### Crystals that contain silicon: mean nearest-neighbour distance, density of states near the Fermi level and density

Below are the mean nearest-neighbour distance, density of states near the Fermi level and density of 10 crystals that contain silicon. None of these numbers are measured. They come from PBEsol calculations done in GPAW 26.7.0. Unlike the other columns, the mean atomic mass does not depend on the calculations. It is given by the formula.

| crystal | mean atomic mass (u) | mean nearest-neighbour distance (Å) | DOS within 0.2 eV of the Fermi level (states/eV per atom) | density (g/cm³) |
|---|---|---|---|---|
| CaIn2Si2 (P4mm) | 65 | 2.77 | 0.2 | 4.000 |
| Ti2SiGe (Pmc2_1) | 49 | 2.51 | 0.3 | 5.405 |
| VFeSi (half-Heusler) | 45 | 2.34 | 1.4 | 5.669 |
| Fe2SiGe (Pmn2_1) | 53 | 2.32 | 0.8 | 7.094 |
| Cr6SiSnB (P-6) | 52 | 2.28 | 0.9 | 7.318 |
| TaMo2Si5Ge (Cm) | 65 | 2.61 | 0.3 | 7.752 |
| TiTaSiGe (Pm) | 82 | 2.53 | 0.5 | 8.904 |
| MnWSi2 (Amm2) | 74 | 2.39 | 0.7 | 9.454 |
| Co3PtSiGe3 (Pm) | 77 | 2.33 | 0.4 | 9.643 |
| PtIrSi2 (Pmn2_1) | 111 | 2.40 | 0.1 | 12.700 |

On the whole, the density of states near the Fermi level goes down as the mean nearest-neighbour distance goes up: where the mean nearest-neighbour distance is larger, the density of states near the Fermi level is usually lower. TaMo2Si5Ge and PtIrSi2 are a case where the trend breaks. Although TaMo2Si5Ge has the larger mean nearest-neighbour distance, at 2.61 Å versus 2.40 Å, its density of states near the Fermi level is higher, at 0.3 states/eV per atom versus 0.1 states/eV per atom. Fe2SiGe and VFeSi break the pattern as well. Although VFeSi has the larger mean nearest-neighbour distance (2.34 Å, compared with 2.32 Å for Fe2SiGe), its density of states near the Fermi level of 1.4 states/eV per atom is higher than the 0.8 states/eV per atom of Fe2SiGe. The mean nearest-neighbour distance is almost identical for MnWSi2 (2.39 Å) and PtIrSi2 (2.40 Å), while the density of states near the Fermi level is quite different: 0.7 states/eV per atom against 0.1 states/eV per atom.